Maximum atomic spin moments for crystals that contain oxygen

For 10 crystals that contain oxygen, SIESTA calculations at the AM05 level give the maximum atomic spin moments shown below. Before these calculations, each structure was relaxed with r2SCAN. The column of mean atomic mass follows directly from each formula.

| crystal | max. spin moment of an atom (μB) | mean atomic mass (u) |
|---|---|---|
| FeRuBi2O6 (R-3m) | 3.7 | 67.1 |
| La3Al2FeO9 (Cmmm) | 3.4 | 44.7 |
| Ba2LaRuO6 (R-3) | 1.9 | 61.1 |
| V2O3 (R-3c) | 1.2 | 30.0 |
| LaTiAl2O6 (P4/mmm) | 1.0 | 33.7 |
| VO2 (rutile) | 1.0 | 27.6 |
| VSnO4 (Cmmm) | 1.0 | 38.9 |
| VO2 (P4_2/mnm) | 1.0 | 27.6 |
| VSnO4 (P-42_1m) | 1.0 | 38.9 |
| TiVO4 (I4_1md) | 0.9 | 27.1 |

A higher mean atomic mass tends to go with a larger maximum atomic spin moment. Against this tendency, the mean atomic mass of VSnO4 (Cmmm) exceeds that of V2O3 (38.9 u against 30.0 u), while its maximum atomic spin moment is smaller: 1.0 μB against 1.2 μB.